Below are transverse speed of sound, elastic constant C12, elastic constant C44 and elastic constant C33 of 14 crystals that contain silver. All values were calculated in GPAW 26.7.0 with PBEsol.

```
crystal,transverse speed of sound (km/s),C12 (GPa),C44 (GPa),C33 (GPa)
BeAg2SnS4 (I-42m),2.155,61.75,28.4,106.22
AlCu2Ag (P-3m1),2.358,107.28,46.2,236.18
KMnAgS2 (I-4m2),1.814,21.75,6.1,49.33
AgGaS2 (I-42d),2.118,66.49,26.0,86.87
CuAgSn (I4/mmm),1.470,54.51,9.5,166.67
AgGaS2 (P3m1),2.239,60.11,17.3,194.70
AlAgHg2Te4 (I-42m),1.527,39.35,22.2,56.97
Ag2PbAsI (P3m1),1.328,32.63,13.3,53.03
Ag3Au (P4/mmm),1.635,87.96,51.2,156.16
CdCuAgSiSe4 (I-4),1.887,57.79,26.8,76.30
Ag2PbS2 (P-3m1),1.692,58.32,26.1,98.64
Cs3AgO (P6_3/mmc),0.922,4.65,1.5,26.34
In3AgSb2Te2 (P-4m2),1.714,24.85,23.0,58.43
NaLiAg2Se2 (P4mm),1.629,21.35,9.8,63.87
```

On the whole, the elastic constant C12 is higher where the elastic constant C44 is higher. The trend does not hold for In3AgSb2Te2 and CuAgSn. In3AgSb2Te2 has the higher elastic constant C44, 23.0 GPa against 9.5 GPa, but its elastic constant C12 is lower, 24.85 GPa against 54.51 GPa. Ag3Au has the highest elastic constant C44 (51.2 GPa), Cs3AgO the lowest elastic constant C44 (1.5 GPa).